Calculated density and volume per atom for crystals of two elements

For 9 crystals of two elements, the density and volume per atom were calculated at the RPBE+D4 level using the unnamed code. The results are collected in the following table. The mean atomic mass follows from the formula alone and is not computed.

| crystal | structure | density (g/cm³) | mean atomic mass (u) | volume per atom (Å³) |
|---|---|---|---|---|
| PtSe2 | CdI2 type | 10.37 | 117.7 | 18.85 |
| YSb | rock salt | 6.08 | 105.3 | 28.79 |
| SiC | P6_3mc | 3.27 | 20.0 | 10.18 |
| SnO2 | fluorite | 7.50 | 50.2 | 11.13 |
| MoP | WC type | 7.58 | 63.5 | 13.91 |
| MoSi2 | I4/mmm | 6.49 | 50.7 | 12.97 |
| SnSe2 | CdI2 type | 6.20 | 92.2 | 24.72 |
| NbC | rock salt | 7.91 | 52.5 | 11.01 |
| HfO2 | P4_2/nmc | 10.32 | 70.2 | 11.29 |

A larger volume per atom mostly goes with a higher mean atomic mass in this table. An exception: YSb has a larger volume per atom than PtSe2 (28.79 Å³ and 18.85 Å³), but the mean atomic mass of YSb, 105.3 u, is lower than that of PtSe2, 117.7 u.